For 11 crystals of space group P-4m2 that contain nitrogen, the density, formation energy and volume per atom were calculated with PBEsol using Quantum ESPRESSO 7.5, and the results are collected in the table below. Unlike the other columns, the mean atomic mass is taken from the formula rather than from the calculations.

```
crystal      density (g/cm³)  formation energy (eV/atom)  volume per atom (Å³)  mean atomic mass (u)
RbYCdN2                  4.6                      −0.411                  22.9                  63.0
Sr3Zr3In2N2              6.1                      −0.611                  21.8                  79.4
CsVCuN2                  5.5                      −0.335                  16.5                  55.1
Pt2BrN                  12.5                       0.400                  16.1                 121.0
RbVCuN2                  4.8                      −0.337                  15.7                  45.6
KVCuN2                   4.1                      −0.362                  14.9                  36.3
Ni2BrN                   6.0                       0.132                  14.5                  52.8
Ga3InN4                  6.4                      −0.429                  12.3                  47.5
LiAgGeN2                 6.0                       0.106                  11.8                  43.1
ScBN2                    3.6                      −0.839                   9.5                  20.9
FeCoN2                   6.5                      −0.200                   9.2                  35.7
```

At 22.9 Å³, the volume per atom of RbYCdN2 exceeds that of every other entry, and at 9.2 Å³, the volume per atom of FeCoN2 is below all the rest. There is a general tendency for the mean atomic mass to be higher where the volume per atom is larger, although the pattern is not strict. One departure from the trend involves RbYCdN2 and Pt2BrN. The volume per atom is 22.9 Å³ for RbYCdN2 and 16.1 Å³ for Pt2BrN, whereas the mean atomic mass is 63.0 u and 121.0 u respectively, so the mean atomic mass of RbYCdN2 is lower despite its larger volume per atom. In the same way, although the volume per atom of RbVCuN2 (15.7 Å³) is larger than that of Ni2BrN (14.5 Å³), the mean atomic mass of RbVCuN2 (45.6 u) is lower than that of Ni2BrN (52.8 u). Moving down the group within the series KVCuN2 14.9 Å³, RbVCuN2 15.7 Å³, CsVCuN2 16.5 Å³, the volume per atom goes up each time.